Elastic constant C33 and shear modulus for a set of crystals that contain carbon

Calculations with PET-OMat-S in UPET gave the elastic constant C33 and shear modulus of 13 crystals that contain carbon, which are listed here.

| crystal | C33 (GPa) | shear modulus (GPa) |
|---|---|---|
| Ti6VC2N5 (R3m) | 462 | 164.59 |
| Ta5C6 (P6_3/mcm) | 422 | 143.99 |
| ZrNb2CN2 (I4/mmm) | 487 | 142.98 |
| Si4PbC5 (I-4m2) | 314 | 142.74 |
| PrRu3C2 (P6/mmm) | 487 | 130.96 |
| V2AlC (R3m) | 301 | 124.10 |
| Ti2TaCrC2 (P6_3/mmc) | 411 | 108.16 |
| Ti3CrC2 (P6_3/mmc) | 372 | 95.71 |
| Cd2Fe3Co3C2 (P4mm) | 305 | 79.91 |
| Si7C (P-4m2) | 176 | 65.16 |
| Ni2CN (P4/mmm) | 316 | 61.02 |
| VAlC2 (P6_3mc) | 173 | 60.90 |
| LaZn3C2 (P6/mmm) | 231 | 45.00 |

Crystals with a higher shear modulus tend to have a higher elastic constant C33. The tendency does not hold for Si4PbC5 and Ti2TaCrC2. The shear modulus of Si4PbC5 is higher, 142.74 GPa against 108.16 GPa, but its elastic constant C33, 314 GPa, is lower than that of Ti2TaCrC2, 411 GPa. Although ZrNb2CN2 and Si4PbC5 differ little in shear modulus, with 142.98 GPa and 142.74 GPa, the elastic constant C33 is 487 GPa for ZrNb2CN2 and 314 GPa for Si4PbC5. Of the crystals listed, Ti6VC2N5 has the highest shear modulus (164.59 GPa) and LaZn3C2 the lowest shear modulus (45.00 GPa).